This table contains 6 crystals of four elements. Their effective electron mass, density and mean nearest-neighbour distance were not taken from experiment but calculated with PBEsol in SIESTA 5.4.2. Calculations like these leave open whether all of the crystals can be made, and some of them exist only on paper.

```
crystal             electron mass (mₑ)  density (g/cm³)  mean nearest-neighbour distance (Å)
BaSrHf2O6 (Imm2)                  0.56             8.07                                 2.18
BaCaSn2O6 (P4/mmm)                0.16             6.15                                 2.21
LiAlSn2O6 (R3)                    0.29             5.65                                 1.98
Ba2TaAsO6 (Fm-3m)                 0.60             7.33                                 2.19
In2CdSe3S (P1)                    0.11             5.34                                 2.56
MgZn3Cd2O6 (P31m)                 0.14             5.66                                 2.00
```

The effective electron mass and the density largely increase together: the higher the density, the larger the effective electron mass in most cases. Against this tendency, the effective electron mass of BaSrHf2O6 (0.56 mₑ) is smaller than that of Ba2TaAsO6 (0.60 mₑ), even though the density of BaSrHf2O6 (8.07 g/cm³) is higher than that of Ba2TaAsO6 (7.33 g/cm³). The largest effective electron mass in the table is found for Ba2TaAsO6 (0.60 mₑ), the smallest for In2CdSe3S (0.11 mₑ).